Crystals that contain aluminium: entropy at 298 K, Debye temperature and heat capacity at 300 K

We compute the entropy at 298 K, Debye temperature and heat capacity at 300 K of 13 crystals that contain aluminium with PET-OMAD-S, using UPET, and collect the results in the table.

```json
[
  {"crystal": "Ti2AlB6", "structure": "R-3m", "entropy at 298 K (J/(K·mol of atoms))": 10.4, "elastic Debye temperature (K)": 1134.4, "isobaric heat capacity at 300 K (J/(K·mol of atoms))": 15.2},
  {"crystal": "AlIn2Cu3O6", "structure": "C2/m", "entropy at 298 K (J/(K·mol of atoms))": 21.3, "elastic Debye temperature (K)": 429.3, "isobaric heat capacity at 300 K (J/(K·mol of atoms))": 19.6},
  {"crystal": "TiAl3", "structure": "I4/mmm", "entropy at 298 K (J/(K·mol of atoms))": 22.8, "elastic Debye temperature (K)": 644.2, "isobaric heat capacity at 300 K (J/(K·mol of atoms))": 22.5},
  {"crystal": "AlBAs2", "structure": "R3m", "entropy at 298 K (J/(K·mol of atoms))": 22.9, "elastic Debye temperature (K)": 427.5, "isobaric heat capacity at 300 K (J/(K·mol of atoms))": 20.6},
  {"crystal": "Al3Ru4Si", "structure": "Im-3m", "entropy at 298 K (J/(K·mol of atoms))": 24.7, "elastic Debye temperature (K)": 518.3, "isobaric heat capacity at 300 K (J/(K·mol of atoms))": 22.5},
  {"crystal": "Ba3Al3SiGe2H3", "structure": "R3", "entropy at 298 K (J/(K·mol of atoms))": 26.7, "elastic Debye temperature (K)": 339.4, "isobaric heat capacity at 300 K (J/(K·mol of atoms))": 19.2},
  {"crystal": "Ti2AlRu", "structure": "P4/mmm", "entropy at 298 K (J/(K·mol of atoms))": 27.9, "elastic Debye temperature (K)": 386.1, "isobaric heat capacity at 300 K (J/(K·mol of atoms))": 23.1},
  {"crystal": "Al2NiCu", "structure": "R3m", "entropy at 298 K (J/(K·mol of atoms))": 28.6, "elastic Debye temperature (K)": 370.5, "isobaric heat capacity at 300 K (J/(K·mol of atoms))": 23.5},
  {"crystal": "Al3NiPtRh", "structure": "P4mm", "entropy at 298 K (J/(K·mol of atoms))": 29.6, "elastic Debye temperature (K)": 351.1, "isobaric heat capacity at 300 K (J/(K·mol of atoms))": 23.3},
  {"crystal": "Al3InAs4", "structure": "Pm", "entropy at 298 K (J/(K·mol of atoms))": 30.8, "elastic Debye temperature (K)": 316.1, "isobaric heat capacity at 300 K (J/(K·mol of atoms))": 22.7},
  {"crystal": "Al3Pd5", "structure": "Cmmm", "entropy at 298 K (J/(K·mol of atoms))": 31.8, "elastic Debye temperature (K)": 376.4, "isobaric heat capacity at 300 K (J/(K·mol of atoms))": 23.8},
  {"crystal": "AlIn3Sb4", "structure": "P-43m", "entropy at 298 K (J/(K·mol of atoms))": 41.4, "elastic Debye temperature (K)": 207.8, "isobaric heat capacity at 300 K (J/(K·mol of atoms))": 23.9},
  {"crystal": "YAlAg2", "structure": "Heusler", "entropy at 298 K (J/(K·mol of atoms))": 42.0, "elastic Debye temperature (K)": 191.5, "isobaric heat capacity at 300 K (J/(K·mol of atoms))": 25.0}
]
```

Where the entropy at 298 K is higher, the heat capacity at 300 K is usually higher too. An exception is Ba3Al3SiGe2H3, whose entropy at 298 K of 26.7 J/(K·mol of atoms) is higher than that of TiAl3 (22.8 J/(K·mol of atoms)), while its heat capacity at 300 K, 19.2 J/(K·mol of atoms), is lower than that of TiAl3, 22.5 J/(K·mol of atoms). A similar exception appears for Al3InAs4 and Al2NiCu: the entropy at 298 K of Al3InAs4 is higher than that of Al2NiCu (30.8 J/(K·mol of atoms) against 28.6 J/(K·mol of atoms)), but the heat capacity at 300 K of Al3InAs4 is lower (22.7 J/(K·mol of atoms) against 23.5 J/(K·mol of atoms)). The table places YAlAg2 at the top in heat capacity at 300 K, with 25.0 J/(K·mol of atoms), and Ti2AlB6 at the bottom, with 15.2 J/(K·mol of atoms).